### Crystals that contain gallium, calculated density, mean nearest-neighbour distance and formation energy

This table contains 12 crystals that contain gallium and their density, mean nearest-neighbour distance and formation energy, each calculated with MACE-MPA-0 in MACE 0.3.16.

```
crystal,density (g/cm³),mean nearest-neighbour distance (Å),formation energy (eV/atom)
GaPO4 (P3_121),3.310,1.5956,-2.300
Cr2GaC (P6_3/mmc),6.873,2.1401,-0.178
AlGaCu2S4 (I-4),3.849,2.2980,-0.708
HfGaNi2As (I4mm),9.948,2.4519,-0.475
AlGa2BSb4 (Pm),5.154,2.4963,0.051
Ga2BiAs (P3m1),6.138,2.5744,-0.099
YGa3Pt (I-4m2),8.937,2.6152,-0.712
CsGaS2 (C2/c),3.343,2.6711,-1.077
AlGa3Sb4 (Cm),5.033,2.6831,-0.166
Ga2TeSe (Fmmm),5.385,2.7232,-0.348
Ti2GaCu (I4/mmm),6.270,2.7660,-0.296
Ti4AlGa3 (Pmmm),5.623,2.8039,-0.465
```

In these data, the mean nearest-neighbour distance gives no clear indication of the formation energy. Ti4AlGa3 shows the largest mean nearest-neighbour distance, 2.8039 Å, while GaPO4 shows the smallest mean nearest-neighbour distance, 1.5956 Å.